### Maximum gap near the Fermi level and maximum atomic spin moment, calculated for point defects in crystals that contain oxygen

For each of 14 point defects in crystals that contain oxygen, the table gives the maximum gap near the Fermi level and maximum atomic spin moment as calculated with LDA in GPAW 26.7.0. The crystal structures had been relaxed beforehand with PBE.

\begin{tabular}{lrrrr}
\hline
crystal & crystal structure & defect & max. gap near the Fermi level (eV) & max. spin moment of an atom (μB) \\
\hline
MgAl2O4 & R3m & N-doped, cell of 28 atoms & 3.2 & 0.3 \\
CaGa4O7 & C2/c & Ga vacancy (site 1 of 2), cell of 23 atoms & 1.9 & 0.4 \\
AlGaO3 & R32 & Al vacancy, cell of 39 atoms & 3.5 & 0.2 \\
AlGa2InO6 & R3 & Cd-doped, cell of 40 atoms & 1.7 & 0.1 \\
NbVO5 & Cc & 10\% N & 1.1 & 0.3 \\
ZrHf3O8 & I-42m & Hf vacancy (site 2 of 2), cell of 23 atoms & 3.8 & 0.4 \\
ZnGa2O4 & spinel & N-doped, cell of 28 atoms & 1.6 & 0.2 \\
CdAl2O4 & spinel & Al vacancy, cell of 27 atoms & 2.1 & 0.3 \\
Si2GeO6 & C2 & 25\% Al & 4.0 & 0.2 \\
MgO2 & Pa-3 & 12.5\% Cl & 2.3 & 0.3 \\
KSrCO3F & Amm2 & Bi-doped, +2\% biaxial strain in the (11-20) plane, cell of 28 atoms & 2.6 & 0.3 \\
TiWBi2O8 & C2 & Bi vacancy (site 1 of 2), cell of 23 atoms & 1.8 & 0.3 \\
TiO2 & Fd-3m & Ti vacancy, cell of 23 atoms & 2.8 & 0.5 \\
BaSrTi2O6 & Cm & 16.7\% N & 0.9 & 0.3 \\
\hline
\end{tabular}

Sorting by maximum atomic spin moment does not bring the maximum gap near the Fermi level into any clear order. Values of maximum gap near the Fermi level range from 0.9 eV for BaSrTi2O6 with 16.7% N to 4.0 eV for Si2GeO6 with 25% Al.